For 10 films that contain oxygen, the table gives the band gap and ionisation energy as calculated with PBEsol. The calculations were run in SIESTA. I should mention that the geometries were relaxed with r2SCAN before these calculations were done.

| crystal | crystal structure | film | band gap (eV) | ionisation energy (eV) |
|---|---|---|---|---|
| LuVO4(001) | I4_1/a | 8.2 Å | 2.553 | 7.261 |
| HfO2(010) | Pca2_1 | 10.0 Å | 3.603 | 6.994 |
| NaBiO3(11-20) | R-3 | 5.6 Å | 0.938 | 6.286 |
| ZrSeO(100) | P4/nmm | 7.3 Å | 1.201 | 5.129 |
| ZrSiO4(110) | I4_1/amd | 9.4 Å | 4.072 | 7.722 |
| BaO2(110) | I4/mmm | 16.0 Å | 2.145 | 2.775 |
| TaVO5(010) | P2_1/m | 7.4 Å | 1.623 | 6.433 |
| CaSO4(100) | Cmcm | 7.0 Å | 5.970 | 7.317 |
| SiO2(010) | Cc | 13.1 Å | 1.582 | 6.376 |
| Ba2FeBiO6(110) | Fm-3m | 8.7 Å | 0.310 | 4.411 |

Looking down the columns, the crystals with the higher ionisation energy usually also have the larger band gap. Compare NaBiO3(11-20) and BaO2(110): the ionisation energy is higher for NaBiO3(11-20) (6.286 eV, against 2.775 eV), but the band gap is smaller (0.938 eV, against 2.145 eV). LuVO4(001) and CaSO4(100) have nearly the same ionisation energy (7.261 eV and 7.317 eV), but clearly different band gaps: 2.553 eV against 5.970 eV.